## Calculated volume per atom and density of states near the Fermi level of crystals of two elements

The table below lists the volume per atom and density of states near the Fermi level of 8 crystals of two elements, as calculated with PBEsol in Quantum ESPRESSO. The column giving the mean atomic mass follows from the formula and therefore carries no computational uncertainty.

```
crystal            volume per atom (Å³)  DOS within 0.2 eV of the Fermi level (states/eV per atom)  mean atomic mass (u)
Mn6O (P-31m)                      9.807                                                      1.130                    49
Ti3Sn (Pmmn)                     17.366                                                      1.079                    66
Al4Ni3 (R-3m)                    12.964                                                      0.569                    41
VIr3 (Cu3Au type)                13.655                                                      0.561                   157
Nb5S4 (I4/m)                     16.784                                                      0.514                    66
Al3Mo2 (Fmmm)                    15.509                                                      0.425                    55
Al3Cu (P4/mmm)                   14.625                                                      0.328                    36
PtH (rock salt)                   8.879                                                      0.261                    98
```

The values of the volume per atom and of the density of states near the Fermi level appear largely unrelated in the present selection. Among the crystals listed, Ti3Sn has the largest volume per atom, at 17.366 Å³, and PtH the smallest, at 8.879 Å³.